Calculated maximum zone-centre phonon frequency without LO shift and minimum optical phonon frequency of 7 crystals of space group R3m that contain oxygen (SevenNet-0, SevenNet).

```
crystal,"max. phonon at Γ, no LO shift (cm⁻¹)",min. optical phonon at Γ (cm⁻¹)
AlInCd3O6,622.0,-136
Ca2ZrTiO6,835.8,-202
CaZrO2F2,658.5,136
CaTiO2F2,718.6,104
CaHfO2F2,651.7,126
HfTiPb2O6,773.1,-62
CdGeCO,622.3,-85
```

Across the table, minimum optical phonon frequency and maximum zone-centre phonon frequency without LO shift vary without a clear relation. Negative frequencies in this table denote imaginary frequencies. They indicate that the structure is not stable in this form.